Table: lattice parameter a and Young's modulus of crystals of space group P6_3mc

Below are 9 crystals of space group P6_3mc. For each one, the table gives lattice parameter a and Young's modulus. The values come from PET-OMat-S+D3(BJ) calculations in UPET.

| crystal | a (Å) | Young's modulus (GPa) |
|---|---|---|
| SiSnC2 | 3.324 | 293.5 |
| TaGaC2 | 3.409 | 141.1 |
| GeSeS | 3.508 | 53.2 |
| TaInC2 | 3.548 | 120.4 |
| GaInS2 | 3.734 | 41.8 |
| AlSe | 3.739 | 44.6 |
| GaSe | 3.777 | 45.7 |
| ZnPbTe2 | 4.337 | 26.8 |
| Ga2InSb3 | 4.428 | 59.9 |

The highest Young's modulus in the table belongs to SiSnC2. The lowest belongs to ZnPbTe2. Crystals with a higher Young's modulus mostly have a smaller lattice parameter a. The tendency does not hold for Ga2InSb3 and GaInS2. The Young's modulus is 59.9 GPa for Ga2InSb3 and 41.8 GPa for GaInS2. The lattice parameter a is 4.428 Å for Ga2InSb3 and 3.734 Å for GaInS2, so larger for Ga2InSb3. For the 3 crystals that contain carbon, the mean Young's modulus comes to 185.0 GPa. For all other crystals, it comes to 45.3 GPa.